# Table of maximum zone-centre phonon frequency without LO shift and estimated Vickers hardness for crystals that contain antimony

All values in the table were calculated with PET-OMAD-S using UPET 0.3.1. They cover the maximum zone-centre phonon frequency without LO shift and estimated Vickers hardness of 14 crystals that contain antimony.

| crystal | structure | max. phonon at Γ, no LO shift (cm⁻¹) | estimated Vickers hardness (GPa) |
|---|---|---|---|
| GaSb | R-3m | 238.3 | 4 |
| InAlSb2 | P3m1 | 295.6 | 3 |
| GaInSbP | Pmm2 | 297.3 | 4 |
| In4SbAsP2 | Cm | 310.6 | 4 |
| Al3Ga3InSb7 | Cm | 315.9 | 4 |
| AlIn3Sb2As2 | C2 | 325.1 | 4 |
| AlInSbAs | P3m1 | 332.1 | 4 |
| AlGa3SbAs3 | Cm | 335.2 | 5 |
| Al2In3SbAs4 | Cm | 338.4 | 4 |
| Al5Sb3As2 | Imm2 | 343.5 | 5 |
| Ga6Sb2AsP3 | P3m1 | 355.7 | 5 |
| Al6SbAs2P3 | P3m1 | 439.8 | 5 |
| Ga3InB2Sb6 | P3m1 | 516.5 | 4 |
| GaB2Sb3 | P3m1 | 577.2 | 6 |

Where the estimated Vickers hardness is higher, the maximum zone-centre phonon frequency without LO shift is usually higher too. AlGa3SbAs3 and Ga3InB2Sb6 do not follow this: AlGa3SbAs3 has the higher estimated Vickers hardness (5 GPa against 4 GPa), but its maximum zone-centre phonon frequency without LO shift is lower (335.2 cm⁻¹ against 516.5 cm⁻¹). In the table, GaSb has the lowest maximum zone-centre phonon frequency without LO shift, 238.3 cm⁻¹, and GaB2Sb3 the highest, 577.2 cm⁻¹.